Calculated surface energy and band gap of films with (11-20) faces

We list 10 films with (11-20) faces in the table below. Each row shows the surface energy and band gap of one crystal. These values were computed with PBE in GPAW.

| crystal | crystal structure | film | surface energy (J/m²) | band gap (eV) |
|---|---|---|---|---|
| Co2PBr(11-20) | P-6m2 | 8.1 Å | 0.5 | 0.000 |
| KNaGe7(11-20) | P3m1 | 12.6 Å | 0.3 | 0.000 |
| TiMnSb2(11-20) | P-3m1 | 4.0 Å | 0.7 | 0.000 |
| CrAgSe2(11-20) | R3m | 5.6 Å | 0.5 | 0.000 |
| LiPt(11-20) | WC type | 6.9 Å | 1.4 | 0.000 |
| Rh(11-20) | hcp | 5.5 Å | 2.4 | 0.000 |
| MgIn2N2(11-20) | R-3m | 6.7 Å | 1.0 | 0.000 |
| GeSiC2(11-20) | R3m | 9.5 Å | 1.8 | 0.000 |
| SiC(11-20) | P-6m2 | 6.2 Å | 1.8 | 0.784 |
| NaHClF(11-20) | R3m | 8.1 Å | 0.1 | 4.931 |

Rh(11-20) has the highest surface energy in the table, at 2.4 J/m². NaHClF(11-20) has the lowest, at 0.1 J/m². Knowing the band gap of a crystal here says little about its surface energy.